### Calculated layer spacing and mean nearest-neighbour distance of sheets that contain molybdenum

The table below lists the layer spacing and mean nearest-neighbour distance of 11 sheets that contain molybdenum, all calculated with r2SCAN+D3(BJ) in GPAW.

```
crystal                    form  layer spacing (Å)  mean nearest-neighbour distance (Å)
WMoTe2Se2              2 layers               6.80                                 2.61
ReWMoS6                2 layers               6.13                                 2.38
MoSeS                  3 layers               6.28                                 2.45
MoS2                   2 layers               6.17                                 2.40
MoTeS       parallel, Te over S               7.21                                 2.52
WMoTe4                 2 layers               7.12                                 2.73
WMoSe4                 2 layers               6.53                                 2.53
W2Mo2Se3S5             2 layers               6.35                                 2.43
MoSe2                  3 layers               6.46                                 2.53
MoPI                   3 layers               6.35                                 2.56
Mo2SeS3                2 layers               6.21                                 2.42
```

Of the crystals in the table, MoTeS has the largest layer spacing, 7.21 Å, and ReWMoS6 the smallest, 6.13 Å. On the whole, a larger layer spacing goes with a larger mean nearest-neighbour distance in this table. Not every pair follows this. Although MoTeS has a larger layer spacing than MoPI (7.21 Å against 6.35 Å), its mean nearest-neighbour distance is smaller (2.52 Å against 2.56 Å). A mean layer spacing of 7.04 Å is found for the 3 crystals that contain tellurium, and one of 6.31 Å for the rest.